Point defects in crystals that contain indium: maximum shift of a host atom and outward shift of the neighbours

Using UPET 0.3.1 and PET-OMat-S+D3(BJ), we calculated the maximum shift of a host atom and outward shift of the neighbours of 15 point defects in crystals that contain indium, and the table that follows lists them for each crystal.

```
crystal     crystal structure                                               defect  max. shift of a host atom (Å)  mean outward shift of neighbours (Å)
Al4In3As7                 R3m           As vacancy (site 5 of 7), cell of 41 atoms                          0.429                                 −0.33
GaIn3Se3S                P3m1    Ga-on-Se antisite (site 1 of 3), cell of 32 atoms                          0.223                                 −0.18
Ti2InPt2Sb              I-42d                         Pt vacancy, cell of 23 atoms                          0.256                                 −0.13
YGa9In2N12                 P1          N vacancy (site 12 of 12), cell of 23 atoms                          0.212                                 −0.06
ZnIn2S4                P6_3mc  S vacancy (next to 3 In and 1 Zn), cell of 41 atoms                          1.405                                 −0.06
In4TeSe2S                 R3m                  Se-on-Te antisite, cell of 32 atoms                          0.045                                 −0.05
Ga3InSe2S2               P3m1                   S-on-In antisite, cell of 32 atoms                          0.807                                 −0.03
Al5InN6                    Cm            N vacancy (site 6 of 6), cell of 35 atoms                          0.316                                 −0.02
Sc2AlInN4                R-3m  N vacancy (next to 3 In and 3 Sc), cell of 31 atoms                          0.080                                 −0.01
Al3GaIn2N6                 Cm            N vacancy (site 1 of 6), cell of 35 atoms                          0.262                                  0.00
GaIn3N4                  P3m1            N vacancy (site 3 of 4), cell of 31 atoms                          0.315                                  0.02
InN                  wurtzite                         In vacancy, cell of 35 atoms                          0.223                                  0.18
AlInCdO4                  R3m                         In vacancy, cell of 27 atoms                          0.245                                  0.19
YV2InO8                   I-4            V vacancy (site 1 of 2), cell of 23 atoms                          0.533                                  0.33
In5As2P2N                 R3m           In vacancy (site 2 of 5), cell of 29 atoms                          0.789                                  0.48
```

For this set of crystals, the outward shift of the neighbours neither rises nor falls in any recognisable way with the maximum shift of a host atom.